Using the unnamed code at the PBEsol level, we obtain the mean nearest-neighbour distance and density of states near the Fermi level for 12 crystals that contain lead. The table below summarizes them. The formula of each crystal fixes its mean atomic mass, so this column is not a computed result.

| crystal | mean nearest-neighbour distance (Å) | DOS within 0.2 eV of the Fermi level (states/eV per atom) | mean atomic mass (u) |
|---|---|---|---|
| SiSnPb8 (Cm) | 2.85 | 0.24 | 180.4 |
| YPb3 (Cu3Au type) | 3.40 | 0.59 | 177.6 |
| ZnAu2Sn2Pb (R3m) | 2.76 | 0.38 | 150.7 |
| GePb (zinc blende) | 2.74 | 0.17 | 139.9 |
| Ge2SnPb2C (I-4m2) | 2.51 | 0.29 | 115.1 |
| Ge3Sn4Pb (Pm) | 2.62 | 0.11 | 112.5 |
| GeSnPb2C2 (Imm2) | 2.30 | 0.12 | 105.0 |
| Ca3In3CdPb (R-3m) | 3.31 | 0.58 | 98.0 |
| Ge7Pb (P3m1) | 2.49 | 0.15 | 89.5 |
| CaLiPb (P-6m2) | 2.99 | 0.39 | 84.7 |
| Si7Pb3 (R3m) | 2.47 | 0.10 | 81.8 |
| SrNb2PbO6 (P4/mmm) | 2.17 | 0.31 | 57.7 |

Among these crystals, YPb3 has the largest mean nearest-neighbour distance, 3.40 Å, and SrNb2PbO6 the smallest, 2.17 Å. The density of states near the Fermi level and the mean nearest-neighbour distance largely move together: where the density of states near the Fermi level is higher, the mean nearest-neighbour distance is usually larger too. One exception concerns SrNb2PbO6 and Ge3Sn4Pb: SrNb2PbO6 has the higher density of states near the Fermi level, 0.31 states/eV per atom compared with 0.11 states/eV per atom, but its mean nearest-neighbour distance, 2.17 Å, is smaller than the 2.62 Å of Ge3Sn4Pb.